For 15 films that contain manganese, the table gives the mean nearest-neighbour distance and surface energy obtained from PET-OMat-S calculations in UPET.

```
crystal          crystal structure    film  mean nearest-neighbour distance (Å)  surface energy (J/m²)
MnTe(10-10)              NiAs type   7.3 Å                               2.7565                   0.36
MnPt3(111)              Cu3Au type   8.9 Å                               2.7342                   1.57
MnZnTe2(11-20)                 R3m   6.5 Å                               2.6509                   0.29
Mn3Sn(0001)               P6_3/mmc   6.5 Å                               2.6346                   1.32
MnAl2FeSn2(001)              P-4m2  17.9 Å                               2.5978                   0.71
CeMn2Ge2(100)               I4/mmm   3.9 Å                               2.5618                   1.46
MnInCu4(10-10)              P6_3mc  12.7 Å                               2.5549                   1.22
Mn2NiPd(110)                P4/mmm   8.1 Å                               2.5266                   1.59
MnFeNiPd(110)                 Pmm2   8.5 Å                               2.4849                   1.60
MnAl2Si(10-10)            P6_3/mmc   6.9 Å                               2.4629                   1.98
MnAlNi2(110)               Heusler   6.1 Å                               2.4492                   1.77
MnCoNi2(110)                  Pmmm   8.3 Å                               2.4436                   1.96
MnFe2Co2(001)                 C2/m   9.1 Å                               2.4209                   2.74
MnWSi2(010)                   Amm2   7.5 Å                               2.3986                   2.21
Mn2AlB2(100)                  Cmmm  10.1 Å                               2.0034                   3.01
```

The largest mean nearest-neighbour distance in the table belongs to MnTe(10-10) (2.7565 Å), the smallest to Mn2AlB2(100) (2.0034 Å). Taken over the whole table, a lower surface energy is mostly found together with a larger mean nearest-neighbour distance.

The tendency does not hold for MnPt3(111) and MnAl2FeSn2(001). Of the two, MnPt3(111) has the larger mean nearest-neighbour distance (2.7342 Å against 2.5978 Å), while its surface energy is higher: 1.57 J/m² against 0.71 J/m². Although the mean nearest-neighbour distance of MnTe(10-10) (2.7565 Å) is close to that of MnPt3(111) (2.7342 Å), the surface energies are clearly apart, 0.36 J/m² and 1.57 J/m².